# Chromium-doped crystals compared by change in volume per atom, density of states near the Fermi level and distance to the site's neighbours

The table below lists the change in volume per atom, density of states near the Fermi level and distance to the site's neighbours of 10 chromium-doped crystals. I calculated all values with PBE in VASP.

| crystal | crystal structure | defect | change in volume (%) | DOS within 0.4 eV of the Fermi level (states/eV per atom) | mean distance to neighbours (Å) |
|---|---|---|---|---|---|
| BaAl9Fe2 | P6/mmm | Cr-doped, cell of 24 atoms | 1.795 | 0.521 | 2.53 |
| V6FeNi | Pm-3 | Cr-doped, cell of 32 atoms | 0.541 | 1.067 | 2.61 |
| FePd3 | Cu3Au type | Cr-doped, cell of 32 atoms | 0.317 | 1.036 | 2.77 |
| Ti2RuRe | Heusler | Cr-doped, cell of 32 atoms | -0.025 | 0.605 | 2.72 |
| Mo | bcc | Cr-doped, cell of 32 atoms | -0.747 | 0.672 | 2.71 |
| WSiC2 | R3m | Cr-doped, cell of 28 atoms | -0.901 | 0.414 | 2.02 |
| IrRu3O8 | Pmmm | Cr-doped, cell of 24 atoms | -0.998 | 0.688 | 1.95 |
| ZrHfW4 | F-43m | Cr-doped, cell of 24 atoms | -1.180 | 0.504 | 2.64 |
| Nb3B2 | P4/mbm | Cr-doped, cell of 30 atoms | -1.403 | 0.331 | 2.42 |
| IrWO4 | Cmmm | Cr-doped, cell of 24 atoms | -1.576 | 0.374 | 2.01 |

Cr-doped BaAl9Fe2 has the largest change in volume per atom here (1.795 %), while Cr-doped IrWO4 sits at the other end with -1.576 %. The density of states near the Fermi level and the change in volume per atom largely move in step: the higher the one, the larger the other, as a rule. Cr-doped IrRu3O8 and Cr-doped BaAl9Fe2 break the pattern. With 0.688 states/eV per atom, Cr-doped IrRu3O8 has the higher density of states near the Fermi level (against 0.521 states/eV per atom for Cr-doped BaAl9Fe2), while its change in volume per atom of -0.998 % is smaller than the 1.795 % of Cr-doped BaAl9Fe2. The 3 crystals that contain iron have a mean change in volume per atom of 0.884 %, the others one of -0.976 %.